### Computed densities of states near the Fermi level across crystals that contain nitrogen

Below you'll find densities of states near the Fermi level of 12 crystals that contain nitrogen, as calculated with LDA (VWN) in FLEUR. The crystal structures had been relaxed with LDA before these calculations. Unlike the other columns, the mean atomic mass follows from the formula alone.

| crystal | structure | mean atomic mass (u) | DOS within 0.2 eV of the Fermi level (states/eV per atom) |
|---|---|---|---|
| In3AsPN | P3m1 | 77 | 0.116 |
| TiN | rock salt | 31 | 0.393 |
| NbRuN2 | R-3m | 55 | 0.411 |
| NbAlN2 | R-3m | 37 | 0.226 |
| V3CN2 | R32 | 32 | 0.624 |
| Ti2N | I4_1/amd | 37 | 0.410 |
| Nb3CN2 | R32 | 53 | 0.424 |
| V2N | I4_1/amd | 39 | 0.857 |
| Ga3AsPN | P3m1 | 55 | 0.083 |
| W2N | I4_1/amd | 127 | 0.584 |
| Zr2HfN3 | P-3m1 | 67 | 0.297 |
| Zr2TiN3 | P-3m1 | 45 | 0.331 |

The highest density of states near the Fermi level in the table belongs to V2N at 0.857 states/eV per atom, and the lowest to Ga3AsPN at 0.083 states/eV per atom. There's no obvious connection between density of states near the Fermi level and mean atomic mass in these numbers.